Crystals that contain oxygen: calculated band gap, effective hole mass and effective electron mass

The band gap, effective hole mass and effective electron mass of 6 crystals that contain oxygen were obtained from PBE+D3(BJ) calculations performed with GPAW and are collected in the table. The column for the mean atomic mass is given by the formula and does not depend on the calculations.

\begin{tabular}{lrrrr}
\hline
crystal & band gap (eV) & hole mass (mₑ) & electron mass (mₑ) & mean atomic mass (u) \\
\hline
LiO (P6\_3/mmc) & 2.19 & 2.658 & 0.9 & 11.47 \\
TiPb9O11 (P4) & 1.69 & 1.628 & 0.5 & 99.46 \\
Mg2SnPbO4 (I4mm) & 1.38 & 0.832 & 0.5 & 54.81 \\
Sb2AsPO8 (Pm) & 2.97 & 0.759 & 0.8 & 39.78 \\
WMo3O8 (P-6m2) & 0.50 & 0.560 & 0.7 & 49.97 \\
ZnSnO2 (Cm) & 1.20 & 0.354 & 0.2 & 54.02 \\
\hline
\end{tabular}

The mean atomic mass and the effective electron mass are found to change in opposite directions in most cases. Not every pair fits. For TiPb9O11 the mean atomic mass is 99.46 u and the effective electron mass is 0.5 mₑ. For ZnSnO2 they are 54.02 u and 0.2 mₑ. The effective electron mass of TiPb9O11 is larger, although its mean atomic mass is higher.

As a rule, smaller band gaps are calculated with PBE+D3(BJ) than are measured.